Properties of crystals of space group R-3 that contain oxygen: formation energy, band gap and lattice parameter a

Calculated values of formation energy, band gap and lattice parameter a are given below for 8 crystals of space group R-3 that contain oxygen. All calculations were performed with optPBE-vdW in VASP.

| crystal | formation energy (eV/atom) | band gap (eV) | a (Å) |
|---|---|---|---|
| CaLa2MnO6 | −3.14 | 1.9 | 5.8366 |
| La2MnZnO6 | −2.84 | 1.7 | 5.6207 |
| La2MnNiO6 | −2.72 | 0.6 | 5.5655 |
| La2MnCdO6 | −2.72 | 1.8 | 5.8518 |
| Ba2ScBiO6 | −2.68 | 1.6 | 6.0002 |
| Sr2ScBiO6 | −2.67 | 1.9 | 5.9096 |
| Ca2ScBiO6 | −2.66 | 2.0 | 5.7680 |
| MgGeO3 | −2.34 | 3.7 | 5.0135 |

The lattice parameter a ranges from 5.0135 Å for MgGeO3 to 6.0002 Å for Ba2ScBiO6. The lattice parameter a and the band gap do not appear to be related in any clear way here. The mean lattice parameter a is 5.8926 Å for the 3 crystals that contain scandium and 5.5776 Å for all others.

Calculations of this kind leave open whether all of these crystals can be made, and some of them exist only on paper.